Formation energy and volume per atom of crystals that contain iron

The table below lists formation energy and volume per atom for 15 crystals that contain iron. All values are calculated, using MACE-MPA-0 in MACE.

```
crystal              formation energy (eV/atom)  volume per atom (Å³)
Sc3InFe2S8 (R-3m)                         -1.14                 21.04
La2AlFeSe6 (Fm-3m)                        -0.99                 23.24
NbFeB (P-62m)                             -0.56                 10.94
MnFeSi (P6_3/mmc)                         -0.35                 11.33
FeNiB2 (P2/c)                             -0.28                  7.84
Fe2CoNi2Pt3 (Pmm2)                        -0.18                 13.23
Ga2Fe3Co3Ir2 (P4mm)                       -0.15                 12.71
Cr2FeTe4 (spinel)                         -0.10                 25.96
AlFe2Cu (Pmmm)                            -0.08                 12.18
Fe3Co2Pt (P4/mmm)                         -0.06                 12.54
HfFe5Ge2Sn2 (Cm)                          -0.05                 16.18
MnFe4Co3 (Cmmm)                            0.01                 11.60
FePtIr6 (P4/mmm)                           0.02                 14.33
FeNi2Rh (Heusler)                          0.08                 12.42
Fe4PdRu (Cmme)                             0.12                 13.20
```

I looked for a relation between formation energy and volume per atom. In this table there isn't a clear one. Of all these crystals, Cr2FeTe4 has the largest volume per atom and FeNiB2 the smallest. The values are 25.96 Å³ and 7.84 Å³.